Computed effective hole mass and band gap in crystals that contain scandium

We calculated the effective hole mass and band gap of 8 crystals that contain scandium with vdW-DF in SIESTA 5.4.2 and give the results in the table. These values rest on structures relaxed earlier with PBE. The mean atomic mass is not a calculated result. It follows directly from the formula.

```json
[
  {"crystal": "Y3Sc2AlN6 (P2/m)", "hole mass (mₑ)": 0.4, "mean atomic mass (u)": 39, "band gap (eV)": 0.350},
  {"crystal": "YSc2AlN4 (I4/mmm)", "hole mass (mₑ)": 0.4, "mean atomic mass (u)": 33, "band gap (eV)": 0.497},
  {"crystal": "YSc2InN4 (I-4m2)", "hole mass (mₑ)": 0.3, "mean atomic mass (u)": 44, "band gap (eV)": 0.887},
  {"crystal": "YScBi2O6 (P3m1)", "hole mass (mₑ)": 0.6, "mean atomic mass (u)": 65, "band gap (eV)": 2.051},
  {"crystal": "ScNbO4 (P2_1/c)", "hole mass (mₑ)": 1.0, "mean atomic mass (u)": 34, "band gap (eV)": 2.244},
  {"crystal": "La2YScO6 (P3m1)", "hole mass (mₑ)": 2.9, "mean atomic mass (u)": 51, "band gap (eV)": 3.522},
  {"crystal": "LuScGe2O7 (C2)", "hole mass (mₑ)": 2.7, "mean atomic mass (u)": 43, "band gap (eV)": 4.047},
  {"crystal": "ScAl3O6 (Cm)", "hole mass (mₑ)": 2.4, "mean atomic mass (u)": 22, "band gap (eV)": 4.355}
]
```

On the whole, the effective hole mass rises with the band gap: where the band gap is larger, the effective hole mass tends to be larger too. This does not hold for ScAl3O6 against La2YScO6. With 4.355 eV its band gap is larger than the 3.522 eV of La2YScO6, but its effective hole mass is smaller: 2.4 mₑ compared with 2.9 mₑ. The largest band gap in the set belongs to ScAl3O6 at 4.355 eV, the smallest to Y3Sc2AlN6 at 0.350 eV. Taking only the 5 crystals that contain oxygen, the mean band gap comes to 3.244 eV, against 0.578 eV for the remaining ones.